Results for crystals that contain lanthanum: maximum atomic spin moment, degree of spin polarisation near the Fermi level and density of states near the Fermi level

This entry gives the calculated maximum atomic spin moment, degree of spin polarisation near the Fermi level and density of states near the Fermi level for 10 crystals that contain lanthanum, obtained with LDA in GPAW 26.7.0. The geometries rest on a prior relaxation with PBEsol, a different method from the one used for the values. The mean atomic mass listed here derives from the formula and needs no calculation.

| crystal | structure | max. spin moment of an atom (μB) | degree of spin polarisation (%) | mean atomic mass (u) | DOS within 0.2 eV of the Fermi level (states/eV per atom) |
|---|---|---|---|---|---|
| La2TiCoO6 | Fm-3m | 0.9 | 97 | 48 | 0.226 |
| La2AlFeO6 | P4/mmm | 2.0 | 58 | 46 | 0.254 |
| La2MnNiS6 | Fm-3m | 2.8 | 13 | 58 | 0.339 |
| LaCrGe3 | P6_3/mmc | 1.2 | 46 | 82 | 0.373 |
| LaTiAl2O6 | P-3m1 | 0.8 | 89 | 34 | 0.433 |
| La2TiMnS6 | Fm-3m | 2.0 | 24 | 57 | 0.500 |
| LaMnSi2 | Cmcm | 1.6 | 22 | 63 | 0.548 |
| LaMn2Ge2 | I4/mmm | 1.8 | 11 | 79 | 0.656 |
| LaMnZn2 | P4/mmm | 3.1 | 10 | 81 | 0.806 |
| LaCo5 | P6/mmm | 1.4 | 70 | 72 | 1.703 |

Of all entries, LaMnZn2 has the largest maximum atomic spin moment (3.1 μB) and LaTiAl2O6 the smallest maximum atomic spin moment (0.8 μB). Crystals with a larger maximum atomic spin moment tend to have a lower degree of spin polarisation near the Fermi level, though not in every case. Against the trend, the degree of spin polarisation near the Fermi level of La2AlFeO6 is higher than that of LaMnSi2, 58 % against 22 %, although its maximum atomic spin moment is larger, 2.0 μB against 1.6 μB. The mean maximum atomic spin moment is 2.3 μB for the 5 crystals that contain manganese and 1.3 μB for all other entries.